**Calculated band gaps of crystals that contain sulfur**

This table contains calculated band gaps for 6 crystals that contain sulfur. Method: PBE0@PBE. Program: GPAW. All structures had been relaxed with r2SCAN+rVV10 before these calculations. Mean atomic mass: obtained from the formula, not computed.

| crystal | structure | band gap (eV) | mean atomic mass (u) |
|---|---|---|---|
| GeBi2Sb2S7 | P3m1 | 1.559 | 80 |
| MgSnS2 | P4/nmm | 1.577 | 52 |
| Ge5Sn3Se4S4 | Pm | 1.829 | 73 |
| GeSn2Se3S3 | Cm | 1.868 | 71 |
| Ge4TeSe2S | Cm | 1.888 | 76 |
| W3MoS8 | P-6m2 | 2.147 | 75 |

- GeBi2Sb2S7 has the smallest band gap in the table, at 1.559 eV. The largest band gap, 2.147 eV, is found for W3MoS8.
- Sorting the entries by band gap does not bring the mean atomic mass into any clear order.
- GeBi2Sb2S7 and MgSnS2 have nearly the same band gap (1.559 eV and 1.577 eV), but their mean atomic mass differs clearly: 80 u and 52 u.